Crystals that contain tin: calculated formation energy and maximum zone-centre phonon frequency without LO shift

For 8 crystals that contain tin I computed formation energy and maximum zone-centre phonon frequency without LO shift at the AM05 level in SIESTA 5.4.2. The table gives the values. I note that calculations like these cannot tell which of the crystals can be made. Some of them exist only on paper.

\begin{tabular}{lrr}
\hline
crystal & formation energy (eV/atom) & max. phonon at Γ, no LO shift (cm⁻¹) \\
\hline
ZnSnO3 (I4/mcm) & -1.2404 & 906 \\
SrCaSn2O6 (P4/mmm) & -2.1928 & 814 \\
VSnS4 (Cmmm) & -0.4230 & 358 \\
Ag2SnBr4Cl2 (I4/mmm) & -0.3866 & 323 \\
LiAlSn (half-Heusler) & -0.1394 & 306 \\
ZnCdSn2O4 (P4/mmm) & -0.9231 & 284 \\
SrZrAg2Sn2 (R3m) & -0.2966 & 189 \\
NaSn3 (Cu3Au type) & -0.1232 & 172 \\
\hline
\end{tabular}

I find the highest maximum zone-centre phonon frequency without LO shift for ZnSnO3 (906 cm⁻¹) and the lowest for NaSn3 (172 cm⁻¹). In most cases a higher maximum zone-centre phonon frequency without LO shift goes along with a lower formation energy.

An exception is Ag2SnBr4Cl2: its maximum zone-centre phonon frequency without LO shift (323 cm⁻¹) is higher than that of ZnCdSn2O4 (284 cm⁻¹), yet its formation energy (-0.3866 eV/atom) is higher than that of ZnCdSn2O4 (-0.9231 eV/atom). The mean maximum zone-centre phonon frequency without LO shift is 668 cm⁻¹ for the 3 crystals that contain oxygen and 270 cm⁻¹ for those that do not.